For 8 crystals of space group P3m1, the band gaps below were calculated with optB88-vdW in CP2K 2026.2. Structures: relaxed with PBEsol before the calculations reported here. The mean atomic mass is not a calculated result. It follows from the formula.

```
crystal	band gap (eV)	mean atomic mass (u)
HfSi5C6	1.16	32.58
TiSi5C6	1.14	21.70
ZrSi5C6	0.72	25.31
Ga3AlAs4	0.50	66.98
SiGe2Sn	0.00	73.01
Ta2NbVC2	0.00	88.30
GaBSb2	0.00	81.01
Si7Ge4SnC4	0.00	40.87
```

- Across TiSi5C6 1.14 eV, ZrSi5C6 0.72 eV, HfSi5C6 1.16 eV, where one element moves down its group, the band gap shows no steady trend.
- Where the band gap is larger, the mean atomic mass tends to be lower.
- The tendency does not hold for HfSi5C6 against TiSi5C6. With a band gap of 1.16 eV against 1.14 eV, HfSi5C6 still has a mean atomic mass of 32.58 u, which is higher than the 21.70 u of TiSi5C6.
- The mean band gap is 0.60 eV among the 5 crystals that contain carbon and 0.17 eV among the rest.